Calculated mean nearest-neighbour distance and formation energy are given here for 7 crystals that contain gold. The method is r2SCAN, and the program is VASP 6.6.1.

| crystal | structure | mean nearest-neighbour distance (Å) | formation energy (eV/atom) |
|---|---|---|---|
| LaAuSe2 | Pnnm | 2.590 | -1.4797 |
| Al2CuAuS4 | I-4 | 2.297 | -0.8519 |
| CuAu2Sn3 | P6_3/mmc | 2.699 | -0.1081 |
| In3Au | P4/mmm | 3.048 | -0.0769 |
| BaAu2Se2 | I4/mmm | 2.919 | -0.7595 |
| KAuCl4 | P2_1/c | 2.448 | -1.1090 |
| Ag2Au3Pd4Sn3 | P-3m1 | 2.772 | -0.2291 |

- The mean nearest-neighbour distance ranges from 2.297 Å for Al2CuAuS4 to 3.048 Å for In3Au.
- Where the formation energy is higher, the mean nearest-neighbour distance is usually larger too.
- The tendency fails for Al2CuAuS4 and LaAuSe2. The formation energy is -0.8519 eV/atom for Al2CuAuS4 and -1.4797 eV/atom for LaAuSe2. The mean nearest-neighbour distance is 2.297 Å for Al2CuAuS4 and 2.590 Å for LaAuSe2, so that of Al2CuAuS4 is smaller.
- Another departure from the tendency involves CuAu2Sn3 and BaAu2Se2. Of the two, CuAu2Sn3 has the higher formation energy (-0.1081 eV/atom versus -0.7595 eV/atom). Its mean nearest-neighbour distance is smaller, however, with 2.699 Å versus 2.919 Å for BaAu2Se2.